The table below lists the minimum direct gap, ionisation energy and electron affinity of 7 films with (110) faces, as calculated with rev-vdW-DF2 in VASP. The crystal structures had been relaxed with r2SCAN before these calculations were made.

| crystal | crystal structure | film | minimum direct gap (eV) | ionisation energy (eV) | electron affinity (eV) |
|---|---|---|---|---|---|
| InSb(110) | zinc blende | 11.5 Å | 0.48 | 4.7 | 4.2 |
| MgGeP2(110) | I-42d | 4.1 Å | 1.47 | 5.8 | 4.4 |
| InAgSe2(110) | I-42d | 8.6 Å | 1.04 | 5.8 | 4.8 |
| BP(110) | zinc blende | 6.4 Å | 1.52 | 5.9 | 5.3 |
| AgGaS2(110) | I-42d | 12.0 Å | 1.60 | 6.2 | 4.6 |
| Zn3SO2(110) | Cmc2_1 | 15.3 Å | 1.59 | 6.5 | 4.9 |
| ThCl4(110) | I4_1/amd | 17.9 Å | 3.63 | 8.3 | 4.7 |

The table showed a tendency for the minimum direct gap to be larger in crystals where the ionisation energy was higher. Compared with AgGaS2(110), Zn3SO2(110) had a higher ionisation energy, 6.5 eV against 6.2 eV, and yet a smaller minimum direct gap, 1.59 eV against 1.60 eV, contrary to the tendency. Of the crystals in the table, ThCl4(110) had the highest ionisation energy, at 8.3 eV, and InSb(110) the lowest, at 4.7 eV.